Calculated density of states near the Fermi level and defect formation energy for point defects in crystals that contain cobalt

The table below lists the density of states near the Fermi level and defect formation energy of 9 point defects in crystals that contain cobalt, calculated with PBEsol in GPAW.

```
crystal,crystal structure,defect,DOS within 0.4 eV of the Fermi level (states/eV per atom),defect formation energy (eV)
CoO,R-3m,"Co vacancy, cell of 27 atoms",0.88,-2.10
CoCuAg2,Cm,"Co-on-Ag antisite (next to 7 Ag, 3 Co and 2 Cu), cell of 24 atoms",0.93,0.31
TiCoNiSi6,P3m1,"Ni-on-Co antisite, cell of 36 atoms",0.27,0.31
MgTiCo6C2,P4/mmm,"Ti-on-Co antisite (site 1 of 3), cell of 40 atoms",0.73,1.07
Co2NiSi6,P-3m1,"Ni-on-Si antisite (next to 1 Co and 3 Ni), cell of 36 atoms",0.36,1.08
Al4Co2PtRu,Cmmm,"Al-on-Pt antisite, −1.5% biaxial strain in the (001) plane, cell of 32 atoms",0.40,2.00
TaCo2Ru,P4/mmm,"Co vacancy, cell of 31 atoms",1.11,2.36
V3Co,Pm-3n,"Co vacancy, cell of 31 atoms",1.10,3.94
Al5Co2,P6_3/mmc,"Al-on-Co antisite (6-fold site), cell of 28 atoms",0.34,4.51
```

The lowest density of states near the Fermi level is obtained for the Ni-on-Co antisite in TiCoNiSi6 (0.27 states/eV per atom) and the highest density of states near the Fermi level for the Co vacancy in TaCo2Ru (1.11 states/eV per atom). When density of states near the Fermi level is compared with defect formation energy, no clear pattern is found for these crystals. The defects are neutral, and their energies refer to atoms exchanged with the pure elements.